# Ionisation energy, minimum direct gap and electron affinity across films with (110) faces

Computed with HSE06@PBE (GPAW): ionisation energy, minimum direct gap and electron affinity for 10 films with (110) faces. All structures had been relaxed with r2SCAN before these runs.

```
crystal        crystal structure              film  ionisation energy (eV)  minimum direct gap (eV)  electron affinity (eV)
C(110)                   diamond   7.5 Å, H-capped                     3.7                     2.94                   0.792
SrCl2(110)              fluorite            12.2 Å                     7.1                     5.80                   1.319
Rb2ICl(110)               P4/mmm            11.7 Å                     5.9                     4.53                   1.430
HfO2(110)               I4_1/amd             5.6 Å                     7.9                     5.51                   2.419
NaNO2(110)                  Imm2            14.8 Å                     7.0                     4.42                   2.642
SiC(110)             zinc blende  12.3 Å, H-capped                     5.7                     2.77                   2.899
Cs2SnCl6(110)              Fm-3m             7.3 Å                     8.2                     4.33                   3.850
GaAs(110)            zinc blende            10.1 Å                     5.3                     1.75                   3.894
CdSe(110)            zinc blende             6.5 Å                     6.2                     2.22                   3.969
ZnO(110)             zinc blende             8.0 Å                     7.4                     2.88                   4.512
```

Where the minimum direct gap is larger, the electron affinity is mostly smaller. One exception is HfO2(110). Its minimum direct gap is larger than that of C(110) (5.51 eV vs 2.94 eV), but its electron affinity is larger (2.419 eV vs 0.792 eV). SrCl2(110) tops the table in minimum direct gap with 5.80 eV, while GaAs(110) sits at the bottom with 1.75 eV.